# Density of states near the Fermi level and work function for films with (010) faces: calculated values

The table below lists density of states near the Fermi level and work function for 9 films with (010) faces, all calculated with r2SCAN in VASP. The crystal structures had been relaxed beforehand, using PBEsol.

| crystal | crystal structure | film | DOS within 0.2 eV of the Fermi level (states/eV per atom) | work function (eV) |
|---|---|---|---|---|
| Ca2Cu(010) | Pnma | 4.1 Å | 0.736 | 2.75 |
| NbMo2(010) | Fmmm | 9.0 Å | 0.729 | 4.49 |
| TiB(010) | Pnma | 7.6 Å | 0.566 | 3.92 |
| CoPtSiGe(010) | Pmc2_1 | 6.0 Å | 0.514 | 4.60 |
| HfTiNb2C4(010) | C2/m | 6.3 Å | 0.458 | 3.78 |
| ZrHfTiN3(010) | Imm2 | 8.9 Å | 0.437 | 2.15 |
| IrTe2(010) | C2/m | 8.0 Å | 0.424 | 4.90 |
| Ti2CN(010) | Pmmn | 6.4 Å | 0.282 | 3.33 |
| ZrTiC2(010) | Pmmn | 9.0 Å | 0.140 | 4.11 |

The highest density of states near the Fermi level in the table belongs to Ca2Cu(010) (0.736 states/eV per atom), the lowest to ZrTiC2(010) (0.140 states/eV per atom). There is no obvious pattern linking the density of states near the Fermi level to the work function in these results. Compare Ca2Cu(010) and NbMo2(010): almost equal in density of states near the Fermi level (0.736 states/eV per atom against 0.729 states/eV per atom), but well apart in work function (2.75 eV against 4.49 eV).